Listed below are 9 gallium-doped crystals together with their maximum gap near the Fermi level, change in volume per atom and distance to the site's neighbours. These quantities were computed with HSE06, and the calculations were run in the unnamed plane-wave code.

| crystal | crystal structure | defect | max. gap near the Fermi level (eV) | change in volume (%) | mean distance to neighbours (Å) |
|---|---|---|---|---|---|
| InAgO2 | R-3m | Ga-doped, cell of 28 atoms | 1.661 | -2.9 | 2.027 |
| ZnGeO3 | R3c | Ga-doped, cell of 40 atoms | 3.178 | 2.0 | 1.943 |
| ScZn3AlO6 | R3m | Ga-doped, cell of 44 atoms | 3.364 | 0.6 | 1.884 |
| CaSnO3 | R-3 | Ga-doped, cell of 40 atoms | 4.090 | -0.9 | 2.033 |
| MgAl2O4 | Cmcm | Ga-doped, cell of 70 atoms | 6.932 | 0.7 | 1.978 |
| SiO2 | I-42d | Ga-doped, cell of 48 atoms | 6.692 | 1.4 | 1.813 |
| In2S3 | R-3c | Ga-doped, cell of 30 atoms | 1.429 | -1.6 | 2.508 |
| YAl3B4O12 | R32 | Ga-doped, cell of 40 atoms | 6.772 | 2.6 | 1.760 |
| Ag2HgSiS4 | I-42m | Ga-doped, cell of 32 atoms | 0.586 | -0.5 | 2.506 |

Crystals with a larger change in volume per atom generally have a smaller distance to the site's neighbours, although the relation is not strict. Ga-doped Ag2HgSiS4 and Ga-doped InAgO2 do not follow the tendency. The change in volume per atom is -0.5 % for Ga-doped Ag2HgSiS4 and -2.9 % for Ga-doped InAgO2, so larger for Ga-doped Ag2HgSiS4, while the distance to the site's neighbours of Ga-doped Ag2HgSiS4 (2.506 Å) is larger than that of Ga-doped InAgO2 (2.027 Å). The largest distance to the site's neighbours in the table belongs to Ga-doped In2S3, with 2.508 Å. The smallest distance to the site's neighbours is that of Ga-doped YAl3B4O12, with 1.760 Å.